# Computed maximum zone-centre phonon frequency without LO shift, mean nearest-neighbour distance, minimum optical phonon frequency and transverse speed of sound of crystals that contain nickel

The table lists the maximum zone-centre phonon frequency without LO shift, mean nearest-neighbour distance, minimum optical phonon frequency and transverse speed of sound of 15 crystals that contain nickel, calculated with PET-OMat-S in UPET.

| crystal | structure | max. phonon at Γ, no LO shift (cm⁻¹) | mean nearest-neighbour distance (Å) | min. optical phonon at Γ (cm⁻¹) | transverse speed of sound (km/s) |
|---|---|---|---|---|---|
| TmNiAs | half-Heusler | 190.1 | 2.6127 | 172.5 | 2.64 |
| Ni3Pt3SiGe2 | Pm | 407.5 | 2.3815 | 66.8 | 1.80 |
| MnFeCo3Ni3 | P-4m2 | 280.5 | 2.4760 | 156.7 | 3.07 |
| Nb4Co4NiRu | P4/mmm | 215.3 | 2.6133 | 56.7 | 2.39 |
| AlNiCu | Imm2 | 302.4 | 2.5023 | 176.6 | 2.53 |
| NiPd2Pt | Pmm2 | 215.1 | 2.6757 | 82.2 | 2.02 |
| Co6NiIr | P-6m2 | 263.6 | 2.4889 | 106.8 | 2.95 |
| NiMoO4 | Cmcm | 878.7 | 1.8171 | 104.3 | 2.97 |
| NiPdIrSi6 | Imm2 | 383.5 | 2.3882 | 80.6 | 1.88 |
| NiPt2IrSi4 | Pm | 446.2 | 2.3937 | 63.9 | 2.74 |
| NiPdGe | P3m1 | 253.8 | 2.4477 | 80.6 | 1.44 |
| AlNiCu2 | Cmmm | 316.2 | 2.5466 | 90.0 | 2.38 |
| Ni3Sb4 | C2/m | 212.4 | 2.6027 | 81.1 | 1.85 |
| ZnNi2Pb | Heusler | 163.3 | 2.6819 | 106.7 | 1.22 |
| Ni2Cu5 | C2/m | 266.4 | 2.5057 | 114.2 | 2.63 |

Where the mean nearest-neighbour distance is larger, the maximum zone-centre phonon frequency without LO shift is usually lower. Compared with NiPdGe, AlNiCu2 has a larger mean nearest-neighbour distance (2.5466 Å against 2.4477 Å) but a higher maximum zone-centre phonon frequency without LO shift (316.2 cm⁻¹ against 253.8 cm⁻¹), contrary to the trend. The largest mean nearest-neighbour distance in the set belongs to ZnNi2Pb, at 2.6819 Å, while NiMoO4 has the smallest mean nearest-neighbour distance, at 1.8171 Å.

These calculations do not establish that every listed crystal can be made. Some are known only on paper.